The following table gives calculated density and volume per atom for 6 crystals that contain nickel. The calculations used BLYP as implemented in the unnamed plane-wave code. The column for mean atomic mass reflects only the formula of each crystal, not any calculated property.

```
crystal  structure  mean atomic mass (u)  density (g/cm³)  volume per atom (Å³)
BeNi     CsCl type                    34             6.13                   9.2
NiO      rock salt                    37             6.32                   9.8
AlNi     CsCl type                    43             5.71                  12.5
ZnNi        P4/mmm                    62             8.07                  12.8
TiNi     CsCl type                    53             6.28                  14.1
NiPt        P4/mmm                   127            14.85                  14.2
```

Among the crystals listed, NiPt has the largest volume per atom, at 14.2 Å³, and BeNi the smallest volume per atom, at 9.2 Å³. The mean atomic mass and the volume per atom tend to rise together in this table. ZnNi has a higher mean atomic mass than TiNi (62 u against 53 u), yet its volume per atom is smaller, at 12.8 Å³ against 14.1 Å³.